Here we report the electron affinity, ionisation energy and minimum direct gap for 8 films with (110) faces, all calculated with rev-vdW-DF2 using CP2K 2026.2. The crystal structures come from an earlier relaxation with PBE.

```
crystal         crystal structure             film  electron affinity (eV)  ionisation energy (eV)  minimum direct gap (eV)
TiPtSi(110)          half-Heusler           10.4 Å                   4.217                    4.36                     0.15
GaCuSe2(110)                I-42d            6.0 Å                   4.553                    5.38                     1.09
GaSb(110)             zinc blende           13.2 Å                   4.250                    4.58                     0.48
AgGaS2(110)                 I-42d            6.1 Å                   4.372                    6.19                     1.86
ReMoTe2S2(110)               Imm2           10.2 Å                   4.533                    4.73                     0.32
TaAgS3(110)                  Cmcm            9.9 Å                   5.456                    5.69                     0.53
SiSnC2(110)                 I-42d            8.4 Å                   4.971                    5.28                     0.31
Si2Sn(110)                   Imma  3.9 Å, H-capped                   2.669                    5.72                     3.06
```

The ionisation energy ranges from 4.36 eV for TiPtSi(110) to 6.19 eV for AgGaS2(110). Crystals with a larger minimum direct gap mostly have a higher ionisation energy as well. Compare GaSb(110) with SiSnC2(110): GaSb(110) has a larger minimum direct gap (0.48 eV against 0.31 eV), and still its ionisation energy is lower (4.58 eV against 5.28 eV).